Crystals of space group P6/mmm that contain silicon: Fermi velocity, density, lattice parameter a and density of states near the Fermi level

We ran r2SCAN calculations in the unnamed plane-wave code for 6 crystals of space group P6/mmm that contain silicon. The table shows the resulting Fermi velocity, density, lattice parameter a and density of states near the Fermi level.

| crystal | mean Fermi velocity (×10⁵ m/s) | density (g/cm³) | a (Å) | DOS within 0.2 eV of the Fermi level (states/eV per atom) |
|---|---|---|---|---|
| WSi2 | 8.63 | 9.67 | 4.2996 | 0.41 |
| ThSi2 | 6.49 | 7.82 | 4.1144 | 0.46 |
| HfSi2 | 7.85 | 8.04 | 4.0175 | 0.49 |
| SrSi2 | 6.63 | 3.50 | 4.0918 | 0.55 |
| YSi2 | 7.26 | 4.20 | 4.0725 | 0.57 |
| BaSi2 | 5.86 | 4.28 | 4.1181 | 0.58 |

The highest density of states near the Fermi level is found for BaSi2 (0.58 states/eV per atom), the lowest density of states near the Fermi level for WSi2 (0.41 states/eV per atom). A higher density tends to go with a lower density of states near the Fermi level. Compare BaSi2 and SrSi2. BaSi2 has a higher density (4.28 g/cm³, against 3.50 g/cm³ for SrSi2), but a higher density of states near the Fermi level (0.58 states/eV per atom, against 0.55 states/eV per atom).